### Crystals that contain titanium: formation energy, Drude plasma energy and density of states near the Fermi level

We calculated formation energy, Drude plasma energy and density of states near the Fermi level for 16 crystals that contain titanium. All values come from r2SCAN calculations carried out in the unnamed plane-wave code.

```
crystal,structure,formation energy (eV/atom),Drude plasma energy (eV),DOS within 0.2 eV of the Fermi level (states/eV per atom)
Sc2TiN3,P-3m1,-2.1195,4.40,0.224
Ti3CN2,P-3m1,-1.6732,6.56,0.374
ZrTi2O,Cmmm,-1.5696,3.64,0.567
TiVN,P4/nmm,-1.3560,4.83,0.449
ZrTi2N,Cmmm,-1.1195,3.51,0.415
TiNb2CN2,Amm2,-1.0151,3.99,0.682
TiVC,P4/nmm,-0.6790,4.23,0.706
TiPd2,Immm,-0.6623,4.38,0.484
Ti3MoSi2,P-3m1,-0.6012,3.44,0.657
Ti3MoGe2,P-3m1,-0.5365,3.44,0.680
ZrTi2C,Cmmm,-0.5215,3.88,0.777
TiVAs,P4/nmm,-0.5097,2.94,0.555
Ti3Al2Mo,P-3m1,-0.4283,1.55,0.395
Ti3Cu2Mo,P-3m1,-0.0912,3.75,1.063
Ti2Mo,I4/mmm,-0.0481,5.04,1.535
TiAl4Cu,I4/mmm,-0.0241,4.46,0.843
```

In formation energy, the table spans from Sc2TiN3, at −2.1195 eV/atom, up to TiAl4Cu, at −0.0241 eV/atom. As a rule, though not without exceptions, the density of states near the Fermi level is higher for crystals whose formation energy is higher. The comparison of Ti3Al2Mo with TiNb2CN2 runs against the tendency: the formation energy of Ti3Al2Mo is higher (−0.4283 eV/atom against −1.0151 eV/atom), whereas its density of states near the Fermi level is lower (0.395 states/eV per atom against 0.682 states/eV per atom). The same kind of deviation appears for TiVAs and TiVC. With −0.5097 eV/atom, TiVAs has the higher formation energy of the two (against −0.6790 eV/atom for TiVC), and yet its density of states near the Fermi level of 0.555 states/eV per atom is lower than the value of 0.706 states/eV per atom for TiVC. Averaged over the 5 crystals that contain nitrogen, the formation energy is −1.4567 eV/atom, while the remaining crystals average −0.5156 eV/atom.